The table below lists the calculated net spin moments per atom of 13 crystals of space group R-3 that contain oxygen, obtained with r2SCAN in VASP. All geometries come from an earlier relaxation with PBE+U. Mean atomic masses need no calculation of this kind, since they follow from the formula.

| crystal | mean atomic mass (u) | net moment per atom (μB) |
|---|---|---|
| MnTl2I6O18 | 56 | 0.11 |
| CrAg2I6O18 | 49 | 0.07 |
| LuNi6AgO8 | 48 | 0.01 |
| NiSnO3 | 45 | 0.00 |
| KLuFe6O8 | 42 | 0.00 |
| Cr7HgO12 | 38 | 1.00 |
| BaV4Cu3O12 | 36 | 0.05 |
| SrV2Co2O8 | 33 | 0.00 |
| TiNiO3 | 31 | 0.00 |
| V3ZnO7 | 30 | 0.00 |
| CoSnB2O6 | 30 | 0.30 |
| V3CoO7 | 29 | 0.00 |
| MgCrB2O6 | 19 | 0.20 |

Comparing mean atomic mass with net spin moment per atom row by row, no consistent pattern appears. The 3 crystals that contain chromium have a mean net spin moment per atom of 0.42 μB. The others average 0.05 μB.